Band gap and effective electron mass for a set of crystals of space group P4/mmm

For 7 crystals of space group P4/mmm, the band gap and effective electron mass were calculated with r2SCAN+rVV10 using the unnamed plane-wave code and are given below. The geometries were taken from an earlier relaxation with PBEsol. The column of mean atomic mass is taken from the formulae and does not depend on the calculations.

<table>
<tr><th>crystal</th><th>band gap (eV)</th><th>electron mass (mₑ)</th><th>mean atomic mass (u)</th></tr>
<tr><td>La2ScAlO6</td><td>3.395</td><td>0.59</td><td>44.58</td></tr>
<tr><td>BaHfAl2O6</td><td>2.536</td><td>0.57</td><td>46.58</td></tr>
<tr><td>La2YAlO6</td><td>2.188</td><td>0.66</td><td>48.97</td></tr>
<tr><td>BaSc2HfO6</td><td>1.952</td><td>0.63</td><td>50.17</td></tr>
<tr><td>La2LuAlO6</td><td>1.484</td><td>0.62</td><td>57.58</td></tr>
<tr><td>BaHfIn2O6</td><td>1.369</td><td>0.63</td><td>64.15</td></tr>
<tr><td>Ba2CrHgS4</td><td>0.697</td><td>0.69</td><td>81.94</td></tr>
</table>

Values of effective electron mass extend from 0.57 mₑ, calculated for BaHfAl2O6, up to 0.69 mₑ, calculated for Ba2CrHgS4. In most cases, the effective electron mass is smaller where the band gap is larger. An exception is formed by La2YAlO6 and La2LuAlO6: La2YAlO6 has the larger band gap (2.188 eV against 1.484 eV), yet its effective electron mass is larger (0.66 mₑ against 0.62 mₑ). For the 4 crystals that contain aluminium, the mean effective electron mass amounts to 0.61 mₑ. For all others it is 0.65 mₑ.

These results do not indicate whether every crystal listed can be made, and some of the crystals exist only on paper.